### A table of effective electron mass and band gap for crystals that contain oxygen

Collected here are 12 crystals that contain oxygen together with their effective electron mass and band gap, as calculated in SIESTA with LDA+U. The calculations use crystal structures that had already been relaxed with another method, r2SCAN.

| crystal | electron mass (mₑ) | band gap (eV) |
|---|---|---|
| BaZrO3 (I4/m) | 2.598 | 3.388 |
| NiCO3 (R-3c) | 2.496 | 2.770 |
| Sr2HfTiO6 (Amm2) | 1.832 | 2.816 |
| TiSi2GeO8 (P-1) | 1.621 | 1.925 |
| Sr2HfTiO6 (Pmm2) | 1.275 | 2.595 |
| Sr2HfTiO6 (P4mm) | 0.638 | 2.797 |
| ZrSi2GeO8 (P-1) | 0.582 | 2.351 |
| HfSi2GeO8 (P-1) | 0.502 | 2.561 |
| BaSnO3 (I4/m) | 0.349 | 1.431 |
| Al2Cu2S3O (Pm) | 0.301 | 0.868 |
| PbZrO3 (cubic perovskite) | 0.268 | 2.238 |
| MgSnO3 (P4mm) | 0.201 | 1.201 |

On the whole, the band gap is larger where the effective electron mass is larger, although the rule is not strict. One exception is TiSi2GeO8, which has a larger effective electron mass than HfSi2GeO8 (1.621 mₑ against 0.502 mₑ) but a smaller band gap (1.925 eV against 2.561 eV). Among these crystals, Al2Cu2S3O has the smallest band gap, 0.868 eV, and BaZrO3 the largest, 3.388 eV.